# Crystals of three elements: mean nearest-neighbour distance and formation energy

This table gives mean nearest-neighbour distance and formation energy for 8 crystals of three elements. Calculations done in GPAW at the PBEsol level.

```
crystal,structure,mean nearest-neighbour distance (Å),formation energy (eV/atom)
BaTaS3,P6_3/mmc,2.6585,-1.567
Ti2CN,P-3m1,2.1132,-1.230
Al3NiPt,P3m1,2.4726,-0.783
InAlSb2,I-42d,2.7005,-0.106
Si2Ge2Sn,Cm,2.4316,0.066
AlGaBi2,P-4m2,2.7427,0.079
InSb2P3,P-6m2,2.6435,0.196
Mo3Si3C5,Cm,1.9173,0.355
```

The mean nearest-neighbour distance of AlGaBi2 is the largest here, 2.7427 Å. That of Mo3Si3C5 is the smallest, 1.9173 Å. Formation energy shows no clear dependence on mean nearest-neighbour distance in these rows. BaTaS3 and InSb2P3 have nearly the same mean nearest-neighbour distance (2.6585 Å and 2.6435 Å). Their formation energies differ clearly: -1.567 eV/atom and 0.196 eV/atom.